Listed below are 8 crystals of space group P-6m2 that contain carbon with their density, density of states near the Fermi level, lattice parameter a and formation energy. All values were computed with LAK using VASP 6.6.1. Calculations of this kind do not show whether all of these crystals can be made. Some exist only on paper.

| crystal | density (g/cm³) | DOS within 0.2 eV of the Fermi level (states/eV per atom) | a (Å) | formation energy (eV/atom) |
|---|---|---|---|---|
| Ti4AlSiC2 | 4.13 | 0.38 | 3.07 | -0.77 |
| Ti4AlGaC2 | 4.60 | 0.33 | 3.09 | -0.78 |
| Ti4AlGeC2 | 4.71 | 0.38 | 3.09 | -0.78 |
| Ti5C2N3 | 4.87 | 0.74 | 2.98 | -0.97 |
| Ti4AlSnC2 | 5.08 | 0.34 | 3.14 | -0.72 |
| Ti4AlPbC2 | 6.17 | 0.34 | 3.17 | -0.63 |
| Zr5C2N3 | 6.59 | 0.45 | 3.22 | -0.98 |
| HfTaC2 | 13.36 | 0.56 | 3.20 | -0.70 |

The lattice parameter a ranges from 2.98 Å for Ti5C2N3 to 3.22 Å for Zr5C2N3. Crystals with a larger lattice parameter a tend to have a higher density as well. The trend does not hold for Ti4AlGaC2 against Ti5C2N3. Although Ti4AlGaC2 has a larger lattice parameter a, 3.09 Å compared with 2.98 Å, its density of 4.60 g/cm³ is lower than the 4.87 g/cm³ of Ti5C2N3. Down the group, the lattice parameter a rises at every step: Ti4AlSiC2 3.07 Å, Ti4AlGeC2 3.09 Å, Ti4AlSnC2 3.14 Å, Ti4AlPbC2 3.17 Å.